Nitrogen vacancies: defect formation energy, maximum shift of a host atom, outward shift of the neighbours and maximum gap near the Fermi level

Calculations with PBEsol, run in VASP, provide the defect formation energy, maximum shift of a host atom, outward shift of the neighbours and maximum gap near the Fermi level of the 12 nitrogen vacancies in the table below.

```
crystal,crystal structure,defect,defect formation energy (eV),max. shift of a host atom (Å),mean outward shift of neighbours (Å),max. gap near the Fermi level (eV)
MgSiN2,I-42d,"N vacancy, cell of 31 atoms",5.45,0.14,0.030,1.9
Al5InN6,P3m1,"N vacancy (site 3 of 6), cell of 47 atoms",5.27,0.06,0.027,1.4
Si5GeN8,I-4,"N vacancy (next to 1 Ge and 2 Si), cell of 27 atoms",4.29,0.34,-0.092,1.3
HfSi5N8,I-4,"N vacancy (next to 2 Si), cell of 27 atoms",3.08,0.33,-0.049,1.1
ScAl5N6,Cm,"N vacancy (site 2 of 6), cell of 35 atoms",4.40,0.13,-0.077,1.1
Sc2AlInN4,P3m1,"N vacancy (next to 1 Al and 3 Sc), cell of 31 atoms",4.19,0.06,-0.029,1.1
GaIn2N3,Pm,"N vacancy (site 4 of 6), cell of 23 atoms",2.00,0.21,-0.013,0.9
Sc2AlIn3N6,Pm,"N vacancy (next to 2 Al, 3 In and 1 Sc), cell of 23 atoms",2.49,0.18,0.027,0.9
Sc5Al3N8,P-6m2,"N vacancy (site 2 of 5), cell of 47 atoms",4.01,0.13,0.037,0.8
AlGaInN3,P3m1,"N vacancy (next to 3 Al and 1 Ga), cell of 35 atoms",4.59,0.18,0.060,0.8
Sn3N4,P31c,"N vacancy (site 4 of 4), cell of 27 atoms",1.51,0.12,-0.096,0.7
Sc3InN4,Cmmm,"N vacancy (next to 2 In and 4 Sc), cell of 31 atoms",2.43,0.13,0.044,0.3
```

The smallest maximum gap near the Fermi level belongs to the N vacancy in Sc3InN4 (0.3 eV), the largest maximum gap near the Fermi level to the N vacancy in MgSiN2 (1.9 eV). In most cases, a crystal with a larger maximum gap near the Fermi level also shows a higher defect formation energy. Compare the N vacancy in HfSi5N8 with the N vacancy in AlGaInN3: the maximum gap near the Fermi level is 1.1 eV for the N vacancy in HfSi5N8 and 0.8 eV for the N vacancy in AlGaInN3, while the defect formation energy is 3.08 eV and 4.59 eV. So the crystal with the larger maximum gap near the Fermi level here has the lower defect formation energy. The mean maximum gap near the Fermi level is 1.4 eV among the 3 crystals that contain silicon, compared with 0.9 eV among the others. All defects here carry no charge, and their energies assume that atoms are exchanged with the pure elements.